### Table: volume per atom, formation energy and band gap for crystals of space group Pmm2 that contain oxygen

For 8 crystals of space group Pmm2 that contain oxygen, the volume per atom, formation energy and band gap were computed with r2SCAN in the unnamed plane-wave code. The table shows them. The mean atomic mass is not an output of the calculations but is fixed by the formula.

\begin{tabular}{lrrrr}
\hline
crystal & volume per atom (Å³) & formation energy (eV/atom) & mean atomic mass (u) & band gap (eV) \\
\hline
ZrTiGe2O6 & 13.327 & -2.345 & 38.0 & 1.86 \\
BaSrTiSnO6 & 13.140 & -2.943 & 48.8 & 3.33 \\
ZrTiSn2O6 & 13.818 & -2.525 & 47.3 & 1.81 \\
HfSi3Ge2Sn2O16 & 9.837 & -2.331 & 37.6 & 2.97 \\
NbSn2SbO6 & 15.053 & -1.558 & 54.8 & 0.00 \\
ZrTiPb2O6 & 13.838 & -2.620 & 64.9 & 2.70 \\
Cr3MoO12 & 13.623 & -1.605 & 27.7 & 0.00 \\
KLuZr2O6 & 14.646 & -3.374 & 49.3 & 4.24 \\
\hline
\end{tabular}

On the whole, the formation energy is lower where the band gap is larger. Not every pair follows the tendency. HfSi3Ge2Sn2O16 has a larger band gap than ZrTiSn2O6 (2.97 eV against 1.81 eV), yet its formation energy of -2.331 eV/atom is higher than the -2.525 eV/atom of ZrTiSn2O6. Along ZrTiGe2O6 1.86 eV, ZrTiSn2O6 1.81 eV, ZrTiPb2O6 2.70 eV, where only one element moves down a group, the band gap does not change in one direction.